Here you will find 11 crystals that contain cobalt, each with its maximum atomic spin moment and density of states near the Fermi level as calculated in CP2K 2026.2 at the PBEsol level. Before these calculations, all structures had been relaxed with PBE.

| crystal | max. spin moment of an atom (μB) | DOS within 0.2 eV of the Fermi level (states/eV per atom) |
|---|---|---|
| Y2TiCoO6 (P4/mmm) | 0.72 | 0.164 |
| Mn2CoPd (P4/mmm) | 3.80 | 0.451 |
| V3Co2NiSi3 (P3m1) | 0.00 | 0.555 |
| Fe5Co3 (Cmmm) | 2.71 | 0.593 |
| Al3Co2Cu3 (P-6m2) | 0.00 | 0.666 |
| Fe7Co (P2/m) | 2.51 | 0.722 |
| ScCo2CuS4 (P4/mmm) | 0.69 | 0.728 |
| CrCoSi2 (P2_1) | 0.41 | 0.788 |
| Co3Cu (P-6m2) | 1.64 | 1.015 |
| FeCo3 (P-6m2) | 2.55 | 1.032 |
| Co2AgSn (Heusler) | 1.12 | 1.390 |

Take Fe7Co and ScCo2CuS4: their density of states near the Fermi level hardly differs (0.722 states/eV per atom versus 0.728 states/eV per atom), yet their maximum atomic spin moment is 2.51 μB and 0.69 μB. The maximum atomic spin moment does not follow the density of states near the Fermi level in any clear way here.